The table below lists 11 crystals that contain gallium with their mean nearest-neighbour distance, formation energy and density, all calculated with rev-vdW-DF2 in VASP.

| crystal | mean nearest-neighbour distance (Å) | formation energy (eV/atom) | density (g/cm³) |
|---|---|---|---|
| Ga3In2BN6 (P-6) | 1.758 | -0.0324 | 4.689 |
| GaInAgPt (F-43m) | 2.856 | -0.0478 | 11.283 |
| Al2Ga3Sb2N3 (R3m) | 2.087 | -0.2335 | 5.280 |
| Ga2Tl2TeSe3 (P3m1) | 2.646 | -0.2547 | 6.461 |
| GaSb3Te2SeS3 (Cm) | 2.677 | -0.2758 | 5.410 |
| Ga2Se5 (C2/m) | 2.451 | -0.3847 | 5.093 |
| GaSe (rock salt) | 2.753 | -0.3979 | 5.919 |
| Ga4In2Se9 (C2/m) | 2.587 | -0.4325 | 5.703 |
| GaSe (P6_3mc) | 2.469 | -0.5643 | 4.947 |
| Ga3InS4 (P3m1) | 2.400 | -0.6831 | 4.088 |
| NaGaSeS (R3m) | 2.646 | -0.8179 | 4.143 |

There is a tendency for the density to be higher where the mean nearest-neighbour distance is larger. Compare NaGaSeS with Al2Ga3Sb2N3: at 2.646 Å against 2.087 Å, the mean nearest-neighbour distance of NaGaSeS is larger, while its density of 4.143 g/cm³ is lower than the 5.280 g/cm³ of Al2Ga3Sb2N3. Ga3InS4 and Ga3In2BN6 are another exception: Ga3InS4 has the larger mean nearest-neighbour distance (2.400 Å against 1.758 Å), yet its density is lower, at 4.088 g/cm³ compared with 4.689 g/cm³ for Ga3In2BN6. Ga3In2BN6 sits at the low end with a mean nearest-neighbour distance of 1.758 Å, and GaInAgPt at the high end with 2.856 Å.